Calculations with PBEsol in the unnamed code supply the density of states near the Fermi level, substitution energy and change in volume per atom of 7 aluminium-doped crystals, and the table collects the results.

```
crystal     crystal structure                      defect  DOS within 0.4 eV of the Fermi level (states/eV per atom)  substitution energy (eV)  change in volume (%)
RuB2                     Pmmn  Al-doped, cell of 24 atoms                                                      0.272                     2.042                  4.68
WSi2                   I4/mmm  Al-doped, cell of 27 atoms                                                      0.187                     3.226                  0.90
Ta5Si3                 I4/mcm  Al-doped, cell of 32 atoms                                                      0.337                     0.832                  0.63
Fe                        bcc  Al-doped, cell of 32 atoms                                                      0.924                    -0.768                  0.56
ThLaPt4Si4               Cmmm  Al-doped, cell of 30 atoms                                                      0.511                     0.168                  0.48
V2GaC                P6_3/mmc  Al-doped, cell of 32 atoms                                                      0.557                     0.099                  0.11
PbO2                     Pnma  Al-doped, cell of 24 atoms                                                      0.619                    -2.707                 -2.39
```

If we order the crystals by substitution energy, we see that those with a higher substitution energy mostly have a lower density of states near the Fermi level, though not in every case. Al-doped Fe and Al-doped PbO2 run against this tendency. Al-doped Fe has the higher substitution energy (-0.768 eV against -2.707 eV), while its density of states near the Fermi level of 0.924 states/eV per atom is higher than the 0.619 states/eV per atom of Al-doped PbO2.